# Crystals with the half-Heusler structure: minimum direct gap, lattice parameter a, longitudinal speed of sound and density

The values in this table are calculated minimum direct gap, lattice parameter a, longitudinal speed of sound and density for 16 crystals with the half-Heusler structure, obtained with PBE as implemented in VASP 6.6.1.

\begin{tabular}{lrrrr}
\hline
crystal & minimum direct gap (eV) & a (Å) & longitudinal speed of sound (km/s) & density (g/cm³) \\
\hline
TiOsTe & 0.411 & 6.170 & 4.8 & 10.342 \\
ScPtSb & 0.636 & 6.391 & 4.5 & 9.205 \\
HfNiSi & 1.139 & 5.783 & 5.5 & 9.107 \\
NbFeSb & 1.174 & 5.954 & 5.7 & 8.514 \\
ScAuGe & 0.555 & 6.284 & 4.2 & 8.419 \\
VFeSb & 0.946 & 5.791 & 5.6 & 7.817 \\
TiFeTe & 1.444 & 5.881 & 5.7 & 7.555 \\
TiCoSb & 1.704 & 5.890 & 5.7 & 7.431 \\
ScPdSb & 1.091 & 6.380 & 4.8 & 6.987 \\
YNiSb & 1.192 & 6.363 & 4.9 & 6.945 \\
LaOF & 4.870 & 5.764 & 5.5 & 6.031 \\
VCoSi & 1.035 & 5.417 & 7.6 & 5.765 \\
TiNiSi & 1.276 & 5.575 & 7.4 & 5.162 \\
LiZnN & 0.532 & 4.926 & 6.9 & 4.797 \\
LiZnAs & 0.533 & 5.972 & 4.9 & 4.591 \\
LiZnP & 1.516 & 5.749 & 6.0 & 3.610 \\
\hline
\end{tabular}

The highest longitudinal speed of sound in the table belongs to VCoSi, at 7.6 km/s, and the lowest to ScAuGe, at 4.2 km/s. Across the table, the lattice parameter a tends to be smaller in crystals whose longitudinal speed of sound is higher. NbFeSb departs from this pattern relative to HfNiSi. Its longitudinal speed of sound is higher, 5.7 km/s against 5.5 km/s, while its lattice parameter a is larger, 5.954 Å against 5.783 Å. In LiZnN 6.9 km/s, LiZnP 6.0 km/s, LiZnAs 4.9 km/s, only one element changes, down its group, and the longitudinal speed of sound drops with every step. The 3 crystals that contain silicon have a mean longitudinal speed of sound of 6.8 km/s, the others one of 5.3 km/s.